Point defects in crystals that contain gold and their density of states near the Fermi level, change in volume per atom and distance to the site's neighbours

Listed here are 19 point defects in crystals that contain gold with their density of states near the Fermi level, change in volume per atom and distance to the site's neighbours, each obtained from an r2SCAN calculation in the unnamed plane-wave code.

| crystal | crystal structure | defect | DOS within 0.4 eV of the Fermi level (states/eV per atom) | change in volume (%) | mean distance to neighbours (Å) |
|---|---|---|---|---|---|
| TiAu | P4/nmm | Cu-doped, cell of 32 atoms | 0.5 | −0.9 | 2.948 |
| YAuGe | P6_3mc | Hf-doped, cell of 24 atoms | 0.3 | −1.7 | 3.181 |
| Ta3Au | Pm-3n | Ag-doped, cell of 32 atoms | 1.1 | 0.0 | 2.906 |
| AuSn | NiAs type | 25% Ga | 0.4 | 1.1 | 2.851 |
| Au2PdSn3 | R-3c | Ni-doped, cell of 24 atoms | 0.4 | −1.2 | 2.709 |
| AlAu4 | R-3m | In-doped, cell of 35 atoms | 0.3 | 1.7 | 2.939 |
| CuAuSn2 | P312 | 16.7% Ag | 0.3 | 1.7 | 2.861 |
| Cu5Au2Pd | P4/mmm | 25% Hg | 0.3 | 1.3 | 2.695 |
| CuAu | P4/mmm | Cd-doped, cell of 32 atoms | 0.3 | 0.4 | 2.776 |
| AgAu3 | Cu3Au type | Pd-doped, cell of 32 atoms | 0.3 | −0.5 | 2.892 |
| BeAu | P2_13 | Ga-doped, cell of 32 atoms | 0.1 | −0.3 | 2.639 |
| Zn5Au | P-62m | 6.67% Al | 0.2 | 1.8 | 2.765 |
| In3Au2Sn | R3m | Bi-doped, cell of 24 atoms | 0.3 | 1.1 | 2.943 |
| SrGa2Au2 | Cmme | Hg-doped, cell of 30 atoms | 0.4 | 1.7 | 2.842 |
| Au5Sn | R32 | Ta-doped, cell of 24 atoms | 0.3 | 0.1 | 2.923 |
| Cu3Au | Cu3Au type | In-doped, cell of 32 atoms | 0.3 | 0.7 | 2.671 |
| AgAu2Pt3 | C2 | 5.56% Li | 0.7 | −0.4 | 2.816 |
| CeAuSn | P6_3mc | 25% La | 0.4 | 1.5 | 3.506 |
| NaAu2 | cubic Laves | Hf-doped, cell of 24 atoms | 0.3 | −0.9 | 3.252 |

The largest change in volume per atom in the table belongs to Zn5Au with 6.67% Al, at 1.8 %, and the smallest to Hf-doped YAuGe, at −1.7 %. In this table, density of states near the Fermi level and change in volume per atom show no clear relation to each other.